### Crystals that contain ruthenium: calculated volume per atom and Poisson's ratio

This table gives volume per atom and Poisson's ratio for 16 crystals that contain ruthenium. The values are not measured. They were calculated with SevenNet-0, using SevenNet 0.13.0.

```
crystal,structure,volume per atom (Å³),Poisson's ratio
Al2RuMo5,P-4m2,15.3,0.3575
NiRuSn8,I-4c2,23.3,0.4086
AlRu2Si,P4/mmm,13.0,0.3704
Al4Co2PtRu,Cmmm,12.8,0.3708
Al4CoAgRu2,R-3m,13.7,0.3657
BaRuO3,cubic perovskite,13.5,0.3304
HfRuSn2O6,C2/m,13.1,0.2709
Co3Ni5Ru2,P-6m2,11.6,0.3897
Co2Ni2RuSi10,I4mm,13.5,0.4465
Co3Ag5Ru2,P-6m2,15.2,0.3714
Ni2Pt3Ru,C2/m,13.8,0.3958
Au4Ru,R-3m,17.1,0.4109
Sr3ZrRuO7,I4mm,14.6,0.2963
Ba3Ru2O7,I4/mmm,15.0,0.3261
Al3CoNiRu,P4mm,12.5,0.3677
SrRu2PbO6,Imm2,12.6,0.3908
```

The highest Poisson's ratio in the table belongs to Co2Ni2RuSi10 (0.4465), and the lowest to HfRuSn2O6 (0.2709). For these crystals, the Poisson's ratio and the volume per atom are not related in any obvious way.